### Crystals that contain oxygen: computed band gaps

We calculated band gaps for 9 crystals that contain oxygen with WC in GPAW, and the results are collected in the table below. All structures used here come from an earlier relaxation with PBE. The mean atomic mass in the table is not a calculated result. It follows directly from the formula.

\begin{tabular}{lrrr}
\hline
crystal & structure & mean atomic mass (u) & band gap (eV) \\
\hline
Al2O3 & C2/m & 20.39 & 4.4 \\
Hf3TiO8 & I-42m & 59.28 & 3.3 \\
Cs3NbO8 & I-42m & 51.64 & 2.8 \\
Zn3AlGaO6 & Pm & 35.35 & 1.1 \\
Ca2TaFeO6 & P4/mmm & 41.29 & 0.0 \\
MgZn5O6 & Cm & 37.27 & 1.0 \\
HfTiPb2O6 & P4mm & 73.68 & 1.6 \\
SrHf2PbO6 & I-42m & 74.78 & 3.3 \\
TiWO5 & Cc & 44.53 & 2.1 \\
\hline
\end{tabular}

Knowing the mean atomic mass of a crystal here tells you little about its band gap. Al2O3 comes out on top for band gap with 4.4 eV, while Ca2TaFeO6 sits at the bottom with 0.0 eV.